**Formation energy and lattice parameter a in a set of crystals with the cubic Laves structure**

I used the unnamed code with PBEsol to calculate the formation energy and lattice parameter a of 11 crystals with the cubic Laves structure, and the table lists the results.

| crystal | formation energy (eV/atom) | a (Å) |
|---|---|---|
| BaRh2 | -0.100 | 7.7613 |
| ThRh2 | -0.754 | 7.5515 |
| ThMg2 | 0.034 | 8.4609 |
| ThIr2 | -0.796 | 7.6177 |
| MgRu2 | 0.233 | 7.2059 |
| ThOs2 | -0.212 | 7.6375 |
| TaBe2 | -0.186 | 6.4726 |
| Cu2Sn | 0.022 | 7.1303 |
| MgAu2 | -0.320 | 7.6838 |
| YPt2 | -1.104 | 7.5949 |
| LaAl2 | -0.505 | 8.0609 |

Sorting the crystals by formation energy does not bring their lattice parameters a into any recognizable pattern. Taking the 3 crystals that contain magnesium as a group, I obtain a mean formation energy of -0.018 eV/atom, against -0.454 eV/atom for all other entries.